# A comparison of band gap, volume per atom and lattice parameter c across crystals of space group Imm2

Listed below are 7 crystals of space group Imm2, each with its band gap, volume per atom and lattice parameter c, all calculated with BEEF-vdW as implemented in VASP 6.6.1.

| crystal | band gap (eV) | volume per atom (Å³) | c (Å) |
|---|---|---|---|
| Ga5Sb2As3 | 0.00 | 26.61 | 5.9497 |
| Al5Sb2As3 | 0.94 | 26.26 | 5.9239 |
| VIr4W3 | 0.00 | 15.11 | 6.4532 |
| W4Si3Ge5 | 0.00 | 14.76 | 8.1300 |
| BaHf2PbO6 | 3.57 | 14.74 | 5.9587 |
| SrHf2PbO6 | 3.55 | 14.14 | 5.8743 |
| CaHf2PbO6 | 3.47 | 13.73 | 5.7900 |

As a rule, though with some exceptions, the crystals with a larger volume per atom are those with a smaller band gap. Al5Sb2As3 departs from this tendency. Its volume per atom is larger than that of W4Si3Ge5 (26.26 Å³ against 14.76 Å³), yet its band gap is larger (0.94 eV against 0.00 eV). With a volume per atom of 14.76 Å³, W4Si3Ge5 closely matches BaHf2PbO6 (14.74 Å³), but the band gap of W4Si3Ge5, 0.00 eV, is clearly distinct from the 3.57 eV of BaHf2PbO6. Separating out the 3 crystals that contain lead gives a mean band gap of 3.53 eV for this group and 0.23 eV for the others.